Below are 9 crystals that contain magnesium with their c-axis lattice thermal conductivity at 300 K and elastic constant C13. All values were calculated with PET-OMAD-S using UPET 0.3.1.

```
crystal,structure,c-axis lattice thermal conductivity at 300 K (W/(m K)),C13 (GPa)
MgCd2Te3,P3m1,4.3,27.0
Mg3ZnGe2O8,R-3m,17.1,100.9
MgCdO2,I-42d,13.3,98.5
SrMg2Sb2,P-3m1,5.6,21.6
Ca2MgS3,P-3m1,11.5,39.7
MgZn2Te3,P3m1,9.6,26.8
Ca2MgTe3,P-3m1,4.5,27.8
Mg2GaIn3O8,R-3m,15.8,99.3
Mg2Zn2CdS5,I-4m2,5.9,55.3
```

Mg3ZnGe2O8 has the highest elastic constant C13 (100.9 GPa), while SrMg2Sb2 has the lowest elastic constant C13 (21.6 GPa). Where the c-axis lattice thermal conductivity at 300 K is higher, the elastic constant C13 is mostly higher too. For SrMg2Sb2 and MgCd2Te3 the order is different: SrMg2Sb2 has the higher c-axis lattice thermal conductivity at 300 K (5.6 W/(m K) versus 4.3 W/(m K)), while its elastic constant C13 (21.6 GPa) is lower than that of MgCd2Te3 (27.0 GPa). The mean elastic constant C13 is 99.6 GPa over the 3 crystals that contain oxygen and 33.0 GPa over the remainder.